For 6 crystals that contain magnesium, we calculated band gap and formation energy with PBEsol in SIESTA 5.4.2. The results are in the table. Mean atomic masses come from the formulas, not from the calculations.

| crystal | structure | mean atomic mass (u) | band gap (eV) | formation energy (eV/atom) |
|---|---|---|---|---|
| MgCo6P4 | P-6m2 | 45.62 | 0.00 | -0.71 |
| MgTi4NiO8 | F-43m | 28.75 | 0.00 | -2.78 |
| Mg5TeS4 | I-4m2 | 37.74 | 1.65 | -1.28 |
| Mg2SnPBr3 | P4/mmm | 62.57 | 0.00 | -1.06 |
| BaMg2Al2 | Cm | 47.98 | 0.00 | -0.12 |
| MgZnSi2N4 | Pc | 25.24 | 3.63 | -1.26 |

A higher formation energy tends to go with a higher mean atomic mass. Not all crystals follow this. MgCo6P4 has a higher formation energy than Mg2SnPBr3, -0.71 eV/atom against -1.06 eV/atom. Its mean atomic mass, 45.62 u, is still lower than the 62.57 u of Mg2SnPBr3. In formation energy, MgTi4NiO8 sits at the bottom with -2.78 eV/atom. BaMg2Al2 sits at the top with -0.12 eV/atom.